For this screening we calculated the formation energy, density and mean nearest-neighbour distance of 10 crystals of space group Fm-3m using LAK as implemented in VASP, and the results are collected in the table.

| crystal | formation energy (eV/atom) | density (g/cm³) | mean nearest-neighbour distance (Å) |
|---|---|---|---|
| WMoO6 | -2.2102 | 5.61 | 1.906 |
| Ba2TiSnO6 | -3.0114 | 6.48 | 2.194 |
| SrCaTi2O6 | -3.4814 | 4.43 | 2.118 |
| Ca2ZrSnO6 | -2.9608 | 4.70 | 2.201 |
| K2CrF6 | -3.0342 | 3.14 | 2.064 |
| Ba2YTaO6 | -3.5530 | 6.85 | 2.235 |
| Ba2NaReO6 | -2.5691 | 6.53 | 2.152 |
| Ca6SiGeN2 | -0.7060 | 2.75 | 2.606 |
| Cs2SiF6 | -3.4468 | 3.96 | 2.027 |
| Ca2ZrHfO6 | -3.5219 | 5.31 | 2.221 |

The largest mean nearest-neighbour distance belongs to Ca6SiGeN2 and the smallest mean nearest-neighbour distance to WMoO6, with 2.606 Å and 1.906 Å respectively. In this table, the density and the mean nearest-neighbour distance show no clear relation to each other.